# Band gaps of crystals with the fluorite structure

The band gaps reported here for 14 crystals with the fluorite structure are calculated values. I obtained them with HSE06, as implemented in VASP, and list them in the table. The crystal structures were relaxed beforehand with r2SCAN. The mean atomic mass is given for reference and comes from the chemical formula, not from any calculation.

| crystal | band gap (eV) | mean atomic mass (u) |
|---|---|---|
| HfO2 | 5.46 | 70.16 |
| CeO2 | 3.53 | 57.37 |
| TiBr2 | 3.22 | 69.22 |
| ZrO2 | 5.03 | 41.07 |
| SrCl2 | 6.61 | 52.84 |
| PbF2 | 5.74 | 81.73 |
| SnO2 | 1.61 | 50.24 |
| NiSi2 | 0.00 | 38.29 |
| TiO2 | 2.55 | 26.62 |
| TiH2 | 0.00 | 16.63 |
| PtO2 | 0.00 | 75.69 |
| CaF2 | 9.40 | 26.02 |
| ZrS2 | 0.60 | 51.78 |
| PdSi2 | 0.00 | 54.20 |

I see no systematic connection between the band gap and the mean atomic mass in these data. The band gap increases steadily along the series TiO2 2.55 eV, ZrO2 5.03 eV, HfO2 5.46 eV, in which a single element moves down its group.